## Computed density, band gap, mean nearest-neighbour distance and formation energy across crystals that contain oxygen

This table summarizes density, band gap, mean nearest-neighbour distance and formation energy of 7 crystals that contain oxygen, as computed at the LDA level with GPAW 26.7.0.

| crystal | density (g/cm³) | band gap (eV) | mean nearest-neighbour distance (Å) | formation energy (eV/atom) |
|---|---|---|---|---|
| VO (rock salt) | 6.493 | 0.000 | 2.046 | -1.8129 |
| KYNb2O6 (I-42m) | 5.706 | 0.000 | 2.090 | -3.0607 |
| VWO5 (I4mm) | 4.699 | 0.000 | 1.791 | -2.4003 |
| VFeO4 (Cmmm) | 5.337 | 0.000 | 1.853 | -2.1704 |
| LiGaO2 (P4/mmm) | 5.470 | 0.892 | 1.924 | -2.1151 |
| ZrSiO4 (Cmmm) | 5.057 | 1.469 | 1.841 | -3.2497 |
| LaLuAl2O6 (I-42m) | 7.622 | 3.774 | 1.974 | -3.6333 |

Where the mean nearest-neighbour distance is larger, the density is usually higher too. Compared with LaLuAl2O6, KYNb2O6 has a larger mean nearest-neighbour distance (2.090 Å versus 1.974 Å) and yet a lower density (5.706 g/cm³ versus 7.622 g/cm³). With 7.622 g/cm³, the density of LaLuAl2O6 is the highest in the set. At the other end, VWO5 has 4.699 g/cm³.